**Calculated maximum zone-centre phonon frequency without LO shift, minimum optical phonon frequency, mean nearest-neighbour distance and density for crystals of space group P3m1**

Here are 11 crystals of space group P3m1 with their maximum zone-centre phonon frequency without LO shift, minimum optical phonon frequency, mean nearest-neighbour distance and density. These values come from PET-OMat-S calculations run in UPET.

```
crystal,"max. phonon at Γ, no LO shift (cm⁻¹)",min. optical phonon at Γ (cm⁻¹),mean nearest-neighbour distance (Å),density (g/cm³)
Mn5HgTe4Se2,213,18,2.664,5.1
Mg4Hg2SeS5,368,18,2.507,4.1
ZnHg2SeS2,271,25,2.520,6.5
SiGe2Pb,342,29,2.540,5.8
MgZn2Cd3S6,369,30,2.455,4.0
AlBBiAs,673,42,2.301,6.3
HfAl2W3C2,657,55,2.310,11.9
Zr4Nb2C3N3,611,85,2.283,7.2
HfTiMoN3,522,103,2.168,9.6
Ti2Mo2CN3,662,108,2.160,7.1
Al3CoNiRu,368,189,2.499,6.7
```

The largest mean nearest-neighbour distance in the table belongs to Mn5HgTe4Se2 (2.664 Å). The smallest belongs to Ti2Mo2CN3 (2.160 Å). On the whole, mean nearest-neighbour distance and maximum zone-centre phonon frequency without LO shift move in opposite directions here. Where the mean nearest-neighbour distance is larger, the maximum zone-centre phonon frequency without LO shift is usually lower. Compare AlBBiAs with HfTiMoN3. Although AlBBiAs has the larger mean nearest-neighbour distance, 2.301 Å against 2.168 Å, its maximum zone-centre phonon frequency without LO shift of 673 cm⁻¹ is higher than that of HfTiMoN3, 522 cm⁻¹.